For 15 films that contain aluminium, we calculated the electron affinity, minimum direct gap and ionisation energy with PBEsol, using GPAW. The results are given below.

```
crystal            crystal structure                    film  electron affinity (eV)  minimum direct gap (eV)  ionisation energy (eV)
YAlO3(11-20)                       –   8 Å, O at the surface                     2.5                     4.00                    6.50
AlGa2As3(11-20)                 P3m1                  10.0 Å                     4.4                     1.09                    5.09
GaAlN2(11-20)                    R3m                   7.8 Å                     3.7                     1.95                    5.69
Al2GaSb3(11-20)                 P3m1                   4.4 Å                     3.8                     1.36                    5.06
AlInSbP(11-20)                   R3m                   8.4 Å                     4.1                     1.03                    4.98
Al2InAs3(11-20)                 P3m1                   6.2 Å                     4.9                     0.50                    5.25
AlInB2Sb4(010)                    Cm                   8.1 Å                     4.4                     0.41                    4.71
Al3SbAs2(100)                   Imm2                  10.3 Å                     4.6                     0.88                    5.19
Al4N3F3(100)                      C2                   4.1 Å                     4.0                     0.64                    4.45
ScAl2B3N6(11-20)                   –  9 Å, Sc at the surface                     1.3                     2.14                    3.40
Al6Sb3AsP2(010)                   Cm                  12.4 Å                     4.4                     1.07                    4.94
AlBN2(11-20)                       –  7 Å, Al at the surface                     2.9                     2.29                    4.86
ScAlN2(010)                     Pmmn                   6.5 Å                     2.9                     1.16                    4.03
AlN(001)                   rock salt                  12.2 Å                     1.4                     3.39                    4.82
SrCaAl4Si4(11-20)                  –  8 Å, Sr at the surface                     3.2                     0.58                    3.46
```

The electron affinity mostly decreases as the minimum direct gap increases. The trend does not hold for AlGa2As3(11-20) and SrCaAl4Si4(11-20). Although the minimum direct gap of AlGa2As3(11-20) is larger (1.09 eV compared with 0.58 eV), its electron affinity is larger, at 4.4 eV against 3.2 eV. Separating the 3 crystals that contain indium from the rest gives a mean minimum direct gap of 0.65 eV for this group and 1.71 eV for the remainder.